Using LDA in GPAW, I worked out the ionisation energy, electron affinity and band gap for 7 single layers, and these calculated values make up the table below. The crystal structures had already been relaxed with r2SCAN before these calculations were done.

```
crystal     ionisation energy (eV)  electron affinity (eV)  band gap (eV)
ZrSnS4                        6.76                   6.544          0.216
HfSnS4                        6.75                   6.524          0.228
ZrHfSn2Se8                    6.08                   5.531          0.550
ZrSeS                         6.16                   5.440          0.718
Pt3Se4S2                      5.96                   4.673          1.282
SbAsO4                        6.99                   3.244          3.746
PbO                           4.96                   2.373          2.591
```

The band gap is largest for SbAsO4, at 3.746 eV, and smallest for ZrSnS4, at 0.216 eV. Broadly speaking, the band gap falls as the electron affinity rises, though there are some exceptions. SbAsO4 and PbO are a case where the tendency fails, since SbAsO4 has the larger electron affinity (3.244 eV compared with 2.373 eV) but a band gap that is larger (3.746 eV compared with 2.591 eV). For the 3 crystals that contain tin, the average band gap comes to 0.331 eV, against 2.084 eV for the remaining crystals.